The following table contains calculated values of maximum atomic spin moment and gap between filled and empty levels for 6 point defects in crystals that contain fluorine. The calculations were carried out in SIESTA 5.4.2 with revPBE. The structures were not relaxed in these calculations. They had already been relaxed with PBE.

```
crystal    crystal structure                                               defect  max. spin moment of an atom (μB)  gap between filled and empty levels (eV)
CaMnF4                I4/mcm                           Ba-doped, cell of 24 atoms                              4.67                                      2.58
KBe2BO3F2                R32                           Ge-doped, cell of 36 atoms                              0.49                                      1.12
MnZnF4                  Cmmm  F vacancy (next to 2 Mn and 1 Zn), cell of 23 atoms                              4.64                                      0.66
BaIF                  P4/nmm                            S-doped, cell of 24 atoms                              0.83                                      0.58
KAuF4                 I4/mcm                           Se-doped, cell of 24 atoms                              0.77                                      0.28
CaSnF6                   R-3                           In-doped, cell of 32 atoms                              0.14                                      0.00
```

- In general, the maximum atomic spin moment tends to be larger where the gap between filled and empty levels is larger. This is a tendency, not a strict rule.
- An exception to this tendency is formed by Ge-doped KBe2BO3F2 and S-doped BaIF. The gap between filled and empty levels of Ge-doped KBe2BO3F2 is larger (1.12 eV against 0.58 eV), yet its maximum atomic spin moment (0.49 μB) is smaller than that of S-doped BaIF (0.83 μB).
- For Ba-doped CaMnF4, the maximum atomic spin moment is largest in the table, at 4.67 μB. For In-doped CaSnF6, it is smallest, at 0.14 μB.